Table of band gaps: crystals of space group Cmc2_1

Using SIESTA, the band gaps of 15 crystals of space group Cmc2_1 were calculated with PBE. The results are set out in the table below. The crystal structures had been relaxed beforehand with another method, PBEsol. Unlike the other columns, the mean atomic mass was not calculated but taken from the formula.

```
crystal   mean atomic mass (u)  band gap (eV)
InB2N3                   29.74          0.799
WMo2N3                   69.63          0.000
AlIn2N3                  49.77          1.143
In3Sb2As                110.48          0.000
BaCuF4                   46.14          0.000
HfGeTe4                 126.92          0.225
MnS                      43.50          1.340
B2SbN3                   30.90          0.000
RuMo2N3                  55.83          0.000
TaAlO4                   45.32          3.200
VMo2N3                   47.48          0.000
Ba2YGaS5                 65.95          1.674
AlB2N3                   15.10          4.152
LaTaO4                   63.98          3.299
CrMo2N3                  47.65          0.000
```

The mean band gap is 2.832 eV for the 3 crystals that contain aluminium and 0.611 eV for the rest of the table. In this table, band gap and mean atomic mass show no clear relation to each other.

With PBE, calculated band gaps usually come out smaller than measured ones.